Calculated distance to the site's neighbours, change in volume per atom and maximum gap near the Fermi level are given below for 16 point defects in crystals that contain nitrogen. All values were obtained with HSE06 using the unnamed code.

| crystal | crystal structure | defect | mean distance to neighbours (Å) | change in volume (%) | max. gap near the Fermi level (eV) |
|---|---|---|---|---|---|
| Zn2PN3 | Cmc2_1 | 25% Sb | 1.953 | 5.770 | 3.232 |
| BN | wurtzite | In-doped, cell of 72 atoms | 1.914 | 3.802 | 6.317 |
| CuBC4N4 | P-43m | As-doped, cell of 40 atoms | 1.635 | 3.538 | 4.020 |
| Ge2N2O | Cmc2_1 | 12.5% P | 2.242 | 3.510 | 3.849 |
| AlN | wurtzite | Br-doped, cell of 72 atoms | 2.449 | 2.843 | 4.983 |
| Hf2CN4 | P-3m1 | Bi-doped, cell of 28 atoms | 2.205 | 2.393 | 2.231 |
| GeN2 | Pa-3 | 6.25% F | 2.016 | 1.919 | 3.554 |
| CuPN2 | I-42d | 6.25% Mo | 1.893 | 1.764 | 1.812 |
| SiN2 | Pa-3 | Rh-doped, cell of 48 atoms | 1.982 | 1.733 | 3.858 |
| Si3N4 | P6_3/m | Pt-doped, cell of 42 atoms | 1.986 | 1.282 | 2.031 |
| Si2N2O | Cmc2_1 | Ir-doped, cell of 60 atoms | 1.931 | 1.147 | 2.177 |
| ScN | rock salt | Y-doped, cell of 54 atoms | 2.319 | 1.104 | 0.912 |
| Ba2ZnAsN | P2_1/m | Cu-doped, cell of 40 atoms | 1.905 | -0.292 | 1.021 |
| InN | wurtzite | Ru-doped, cell of 48 atoms | 1.963 | -0.390 | 0.771 |
| GaN | rock salt | 6.25% Co | 2.047 | -1.126 | 2.095 |
| Si2CN4 | Aea2 | Sn-doped, cell of 28 atoms | 1.867 | -2.451 | 3.283 |

Crystals with a larger maximum gap near the Fermi level generally have a larger change in volume per atom as well, though not without exception. The tendency does not hold for Sn-doped Si2CN4 and CuPN2 with 6.25% Mo. Although Sn-doped Si2CN4 has a larger maximum gap near the Fermi level (3.283 eV, against 1.812 eV for CuPN2 with 6.25% Mo), its change in volume per atom of -2.451 % is smaller than the 1.764 % of CuPN2 with 6.25% Mo.

Another exception is Br-doped AlN, whose maximum gap near the Fermi level of 4.983 eV is larger than the 3.232 eV of Zn2PN3 with 25% Sb, while its change in volume per atom of 2.843 % is nonetheless smaller than that of Zn2PN3 with 25% Sb, which is 5.770 %. In terms of maximum gap near the Fermi level, In-doped BN comes top with 6.317 eV and Ru-doped InN bottom with 0.771 eV.